Computed change in volume per atom, maximum atomic spin moment and distance to the site's neighbours for point defects in crystals that contain niobium

The table brings together 11 point defects in crystals that contain niobium and their change in volume per atom, maximum atomic spin moment and distance to the site's neighbours, every figure the result of a calculation with r2SCAN, run in the unnamed code.

| crystal | crystal structure | defect | change in volume (%) | max. spin moment of an atom (μB) | mean distance to neighbours (Å) |
|---|---|---|---|---|---|
| NbGaO4 | C2/m | Pb-doped, cell of 36 atoms | 4.754 | 0.19 | 2.272 |
| Li2TaNbO6 | R3 | Sn-doped, cell of 40 atoms | 0.606 | 0.20 | 2.053 |
| K3NbO8 | I-42m | 16.7% Ca | -2.895 | 0.26 | 2.762 |
| NbAlO4 | C2/m | Cd-doped, cell of 36 atoms | 4.048 | 0.37 | 2.161 |
| YNbO4 | C2/c | 3.12% N | 0.301 | 0.58 | 1.967 |
| NbVO5 | Cm | Hf-doped, cell of 28 atoms | 1.534 | 0.74 | 2.060 |
| LiNbO3 | R3c | Cd-doped, cell of 40 atoms | 2.436 | 0.75 | 2.221 |
| Nb2O5 | C2/c | Cu-doped, cell of 42 atoms | -0.424 | 1.08 | 1.974 |
| NbC | rock salt | Mn-doped, cell of 32 atoms | -0.731 | 3.24 | 2.199 |
| TaNbC2 | R-3m | Mn-doped, cell of 28 atoms | -0.554 | 3.30 | 2.208 |
| Nb4Al3 | P6/mmm | Cr-doped, cell of 28 atoms | -0.467 | 3.58 | 3.050 |

There is no obvious pattern linking the change in volume per atom to the distance to the site's neighbours in this set. A mean distance to the site's neighbours of 2.184 Å for the 8 crystals that contain oxygen compares with 2.486 Å for all the others. Cr-doped Nb4Al3 has the largest distance to the site's neighbours in the table, 3.050 Å, and YNbO4 with 3.12% N the smallest distance to the site's neighbours, 1.967 Å.